Below you will find 17 crystals that contain magnesium. Their bulk modulus, volume per atom and band gap were computed with PBE in VASP.

| crystal | structure | bulk modulus (GPa) | volume per atom (Å³) | band gap (eV) |
|---|---|---|---|---|
| MgZnGeO4 | Imma | 162.6 | 10.585 | 1.837 |
| MgZn5O6 | P31m | 126.9 | 12.366 | 1.124 |
| MgAgP | P-62m | 79.4 | 17.716 | 0.000 |
| Mg3ZnN | Pm-3m | 71.2 | 15.777 | 0.000 |
| MgInAg2 | Heusler | 67.8 | 19.389 | 0.000 |
| Mg3HgS4 | P3m1 | 54.1 | 23.998 | 1.274 |
| MgCd2HgS4 | Amm2 | 53.3 | 25.515 | 0.840 |
| NaLiMgC2O6 | R3 | 49.6 | 10.658 | 4.218 |
| Mg2PBr | P3m1 | 47.2 | 23.390 | 1.829 |
| Mg5ZnAl2 | Amm2 | 46.8 | 19.847 | 0.000 |
| Mg3Al | Cu3Au type | 44.7 | 20.996 | 0.000 |
| Mg2PI | P3m1 | 44.1 | 25.628 | 1.992 |
| MgCd | CsCl type | 43.1 | 21.630 | 0.000 |
| MgCd3 | P-6m2 | 41.9 | 22.396 | 0.000 |
| MgZn2CdTe4 | Cm | 38.8 | 32.332 | 1.095 |
| MgCd2Te3 | I-4m2 | 34.9 | 35.647 | 1.094 |
| CsRbMg2Cl6 | P-6m2 | 14.0 | 29.093 | 4.995 |

If you compare pairs of crystals, the one with the higher bulk modulus mostly has the smaller volume per atom. The tendency does not hold for Mg3HgS4 and Mg5ZnAl2. The bulk modulus of Mg3HgS4 is 54.1 GPa and that of Mg5ZnAl2 is 46.8 GPa, but the volume per atom of Mg3HgS4 (23.998 Å³) is larger than that of Mg5ZnAl2 (19.847 Å³).

With PBE, calculated band gaps tend to come out smaller than measured ones.